Table of ionisation energy and band gap, single layers

Calculated ionisation energy and band gap for 11 single layers follow. Method: HSE06@PBE, program: GPAW 26.7.0. Before this step, each structure was relaxed with r2SCAN+D3(BJ).

| crystal | ionisation energy (eV) | band gap (eV) |
|---|---|---|
| ZrPbBr6 | 7.531 | 4.03 |
| MgZnI4 | 6.832 | 2.97 |
| ZnGeCl6 | 8.710 | 4.05 |
| W2MoS6 | 5.967 | 2.21 |
| Bi3SbTe6 | 5.459 | 1.30 |
| GeSn3Se8 | 6.336 | 1.10 |
| As2Te3 | 4.913 | 0.95 |
| AgNO2 | 7.288 | 2.58 |
| SnPbI6 | 6.670 | 1.52 |
| BiBrO | 7.893 | 3.37 |
| BiSbI6 | 6.632 | 2.95 |

A larger band gap generally goes with a higher ionisation energy, though not in every case. ZrPbBr6 and BiBrO break the pattern. Band gap: 4.03 eV for ZrPbBr6, 3.37 eV for BiBrO. Ionisation energy: 7.531 eV for ZrPbBr6, 7.893 eV for BiBrO, so the ionisation energy of ZrPbBr6 is lower. Of all entries, ZnGeCl6 shows the largest band gap (4.05 eV) and As2Te3 the smallest (0.95 eV).